For 10 crystals that contain zinc, the mean nearest-neighbour distance, effective hole mass and minimum direct gap listed in the table are results of calculations carried out with VASP 6.6.1 at the PBE level.

```
crystal               mean nearest-neighbour distance (Å)  hole mass (mₑ)  minimum direct gap (eV)
Mg7ZnO8 (P2/m)                                       2.12            2.51                    3.614
LiZnAsO4 (I-4)                                       1.81            3.36                    3.338
HfZn2GeO6 (R3)                                       1.96            3.43                    2.831
ZnPbSeS (Pmm2)                                       2.60            0.60                    1.424
ZnCr2O4 (I4_1/amd)                                   1.99            2.45                    1.351
ZnSiAsP (I2_12_12_1)                                 2.34            0.21                    1.270
SrMgZnN2 (P2/c)                                      2.26            0.36                    1.047
Y4MgZnSe8 (F-43m)                                    2.65            0.41                    0.690
Zn2SnO3 (P6_3mc)                                     2.05            1.76                    0.614
Zn5CdO6 (Cm)                                         2.01            0.31                    0.430
```

On the whole, the minimum direct gap and the effective hole mass rise together: where the minimum direct gap is larger, the effective hole mass is usually larger too. One departure from the trend concerns ZnSiAsP and Zn2SnO3. Although the minimum direct gap of ZnSiAsP is larger, at 1.270 eV compared with 0.614 eV, its effective hole mass is smaller, 0.21 mₑ against 1.76 mₑ. Likewise, Mg7ZnO8 has a larger minimum direct gap than HfZn2GeO6, with 3.614 eV against 2.831 eV, but its effective hole mass of 2.51 mₑ is nonetheless smaller than that of HfZn2GeO6, which is 3.43 mₑ. Of the crystals in the table, Mg7ZnO8 has the largest minimum direct gap, at 3.614 eV, while Zn5CdO6 has the smallest, at 0.430 eV.

Calculations of this kind do not show whether all of these crystals can be made, and some of them exist only on paper.